Below are 11 crystals that contain magnesium with their effective hole mass and band gap. All values are calculated: LAK, run in VASP.

| crystal | hole mass (mₑ) | band gap (eV) |
|---|---|---|
| MgO (P4_2/mnm) | 2.048 | 4.26 |
| CaMgTe4 (P2_1/c) | 0.588 | 1.89 |
| MgSnO2 (P2_1/m) | 1.500 | 2.46 |
| La2MgO4 (I4/mmm) | 1.925 | 2.99 |
| Mg4SeO3 (Pm-3m) | 0.733 | 4.24 |
| MgZnGe2As4 (I-4) | 0.160 | 0.91 |
| CaMg2BiP (P3m1) | 0.227 | 0.95 |
| Mg2P2O7 (C2/m) | 2.210 | 6.36 |
| MgS (wurtzite) | 0.828 | 4.59 |
| MgO (rock salt) | 0.915 | 5.95 |
| MgBrF (P6_3/mmc) | 1.586 | 4.64 |

The band gap and the effective hole mass tend to rise together in this table. One exception: MgS has a larger band gap than La2MgO4, 4.59 eV against 2.99 eV, but its effective hole mass is smaller, 0.828 mₑ against 1.925 mₑ.

Compare MgO (P4_2/mnm) and Mg4SeO3: band gap 4.26 eV and 4.24 eV, nearly equal. Effective hole mass 2.048 mₑ and 0.733 mₑ, clearly apart. Crystals that contain oxygen (6 of them) show a mean effective hole mass of 1.555 mₑ. The others show 0.678 mₑ. Mg2P2O7 has the largest effective hole mass in the table, 2.210 mₑ. MgZnGe2As4 has the smallest, 0.160 mₑ.